This table covers 6 crystals of four elements. It shows the mean nearest-neighbour distance and formation energy of each. The values were computed with PBEsol, using the unnamed code.

\begin{tabular}{lrrr}
\hline
crystal & structure & mean nearest-neighbour distance (Å) & formation energy (eV/atom) \\
\hline
TiNi6Ir2Si3 & Pm & 2.350 & -0.584 \\
Cd6Te3SeS2 & P31m & 2.614 & -0.462 \\
TiNb2WS8 & Cm & 2.320 & -0.848 \\
CaMgSn2O6 & R3 & 2.076 & -2.241 \\
YAl2InN4 & P-42m & 1.997 & -0.977 \\
Nb2VWO8 & Pm & 1.969 & -2.402 \\
\hline
\end{tabular}

The mean nearest-neighbour distance ranges from 1.969 Å to 2.614 Å. The low end is Nb2VWO8. The high end is Cd6Te3SeS2. Crystals with a larger mean nearest-neighbour distance mostly have a higher formation energy as well. This is a tendency, not a strict rule. An exception: CaMgSn2O6 has a mean nearest-neighbour distance of 2.076 Å, above the 1.997 Å of YAl2InN4. Its formation energy, −2.241 eV/atom, is lower than the −0.977 eV/atom of YAl2InN4.